The following table summarizes the maximum atomic spin moment and maximum gap near the Fermi level of 10 point defects in crystals that contain oxygen, as calculated with Quantum ESPRESSO at the PBEsol level.

| crystal | crystal structure | defect | max. spin moment of an atom (μB) | max. gap near the Fermi level (eV) |
|---|---|---|---|---|
| KAlGeO4 | P31c | Ga-doped, cell of 42 atoms | 0.15 | 3.7 |
| ZrHfO4 | I-4m2 | Hf vacancy, cell of 29 atoms | 0.57 | 3.5 |
| SiGe2SnO8 | C2 | Ga-doped, cell of 24 atoms | 0.33 | 2.4 |
| Zr2HfTiO8 | C222 | 25% V | 0.71 | 2.2 |
| MgO | rock salt | H interstitial, cell of 55 atoms | 0.41 | 2.2 |
| MoO3 | – | 25% Ta, sheet | 0.54 | 1.3 |
| GeSnO4 | P-42_1m | 12.5% V | 0.78 | 0.8 |
| La2AlFeO6 | R-3 | Fe vacancy, cell of 39 atoms | 1.59 | 0.7 |
| ZnSnO3 | C2/m | 8.33% N | 0.58 | 0.3 |
| Fe3PO7 | R3m | F-doped, cell of 33 atoms | 3.65 | 0.3 |

Among the crystals considered, F-doped Fe3PO7 has the largest maximum atomic spin moment, at 3.65 μB, while the smallest maximum atomic spin moment, 0.15 μB, is obtained for Ga-doped KAlGeO4. In most cases, the maximum atomic spin moment is smaller where the maximum gap near the Fermi level is larger. A deviation is observed for the Hf vacancy in ZrHfO4 compared with the H interstitial in MgO. Its maximum gap near the Fermi level is larger (3.5 eV against 2.2 eV), but its maximum atomic spin moment (0.57 μB) is larger than that of the H interstitial in MgO (0.41 μB).